**Table of calculated change in volume per atom and maximum gap near the Fermi level: point defects in crystals that contain germanium**

We calculate the change in volume per atom and maximum gap near the Fermi level of 14 point defects in crystals that contain germanium with PBEsol, using Quantum ESPRESSO, and collect the values in the table below.

```
crystal     crystal structure                      defect  change in volume (%)  max. gap near the Fermi level (eV)
CdCu2GeS4              Pmn2_1                    6.25% Br                 2.242                               0.346
Zr3Ge3N8                 R-3m                    16.7% Nb                -0.577                               1.175
TlAgGeF6                F-43m   B-doped, cell of 36 atoms                -5.665                               3.344
GeSn5N8                 F-43m                       5% Sb                 0.665                               0.327
Si3Ge5Sn2                  C2                       20% C               -11.985                               0.203
Si2Ge3SnN8               Imm2  Al-doped, cell of 28 atoms                 1.142                               2.159
Zn2SiGeN4                  Pc                     12.5% S                 8.948                               1.775
MgGeAs2                 I-42d  In-doped, cell of 32 atoms                 1.401                               0.651
Hf2GeO6                  C222  In-doped, cell of 36 atoms                 3.053                               4.147
GeO2                 P4_2/mnm  In-doped, cell of 24 atoms                 5.070                               1.440
Ge2SiN4                 I-42d                    12.5% In                 3.180                               2.099
In2Ge2O7                 C2/m  Sb-doped, cell of 33 atoms                 2.467                               1.621
Si3GeO8                  C2/m                    11.1% Al                 1.296                               3.915
SiGeO4                 I4_1md  Sb-doped, cell of 36 atoms                 4.082                               2.086
```

The maximum gap near the Fermi level ranges from 0.203 eV for Si3Ge5Sn2 with 20% C to 4.147 eV for In-doped Hf2GeO6. Sorting by change in volume per atom leaves the maximum gap near the Fermi level without a recognizable pattern. Averaged over the 5 crystals that contain oxygen, the maximum gap near the Fermi level is 2.642 eV, compared with 1.342 eV for the rest.